## Density of states near the Fermi level and maximum atomic spin moment of magnesium-doped crystals

The following table holds calculated values. It gives the density of states near the Fermi level and maximum atomic spin moment for 9 magnesium-doped crystals. The calculations used PBEsol in VASP 6.6.1.

| crystal | crystal structure | defect | DOS within 0.4 eV of the Fermi level (states/eV per atom) | max. spin moment of an atom (μB) |
|---|---|---|---|---|
| TiCo | CsCl type | Mg-doped, cell of 32 atoms | 0.995 | 0.736 |
| Mn3AgN | P-4m2 | Mg-doped, cell of 30 atoms | 0.856 | 2.899 |
| CoAg | R-3m | Mg-doped, cell of 32 atoms | 1.122 | 1.740 |
| FeNi3 | Cu3Au type | Mg-doped, cell of 32 atoms | 0.896 | 2.844 |
| ScFe2 | cubic Laves | Mg-doped, cell of 24 atoms | 0.877 | 1.575 |
| TaMn2 | P6_3/mmc | Mg-doped, cell of 36 atoms | 1.315 | 0.675 |
| MnCuO2 | C2/m | Mg-doped, cell of 36 atoms | 0.298 | 3.620 |
| MnCrAs | P4/nmm | Mg-doped, cell of 24 atoms | 0.835 | 2.869 |
| Al2NiO4 | spinel | Mg-doped, cell of 28 atoms | 0.364 | 1.660 |

No crystal in the table has a maximum atomic spin moment above that of Mg-doped MnCuO2, which is 3.620 μB. None has a maximum atomic spin moment below that of Mg-doped TaMn2, which is 0.675 μB. As a rule, a higher density of states near the Fermi level goes with a smaller maximum atomic spin moment in this table. Mg-doped Mn3AgN and Mg-doped Al2NiO4 form an exception. Mg-doped Mn3AgN has the higher density of states near the Fermi level of the two, with 0.856 states/eV per atom against 0.364 states/eV per atom. Its maximum atomic spin moment, however, is larger, with 2.899 μB against 1.660 μB. Mg-doped CoAg and Mg-doped ScFe2 form another exception. Mg-doped CoAg has the higher density of states near the Fermi level, at 1.122 states/eV per atom against 0.877 states/eV per atom. Yet its maximum atomic spin moment is larger, at 1.740 μB against 1.575 μB.